This section reports calculated ionisation energy, electron affinity and band gap for 7 films that contain nitrogen. All values were obtained with TPSS as implemented in VASP. All calculations were performed on structures that had been relaxed beforehand with r2SCAN.

| crystal | crystal structure | film | ionisation energy (eV) | electron affinity (eV) | band gap (eV) |
|---|---|---|---|---|---|
| CsCSN(100) | Pnma | 8.2 Å | 5.5 | 1.11 | 4.381 |
| H4BrN(110) | P-43m | 11.2 Å | 5.6 | 1.57 | 4.054 |
| AlBN2(11-20) | P3m1 | 8.6 Å | 5.1 | 2.18 | 2.920 |
| Hf2N2O(101) | I4/mmm | 7.4 Å | 4.9 | 2.26 | 2.685 |
| CaLiN(010) | Pnma | 7.3 Å | 2.9 | 2.13 | 0.816 |
| Ge3N4(0001) | P6_3/m | 4.6 Å | 6.1 | 5.50 | 0.601 |
| InN(10-10) | wurtzite | 12.3 Å | 5.0 | 4.78 | 0.212 |

Of the crystals in the table, Ge3N4(0001) has the largest electron affinity at 5.50 eV, and CsCSN(100) the smallest at 1.11 eV. There is a general tendency for the electron affinity to be smaller in crystals with a larger band gap. Not every pair follows the trend, however. AlBN2(11-20) has a larger band gap than CaLiN(010), with 2.920 eV compared with 0.816 eV, but its electron affinity of 2.18 eV is larger than the 2.13 eV of CaLiN(010).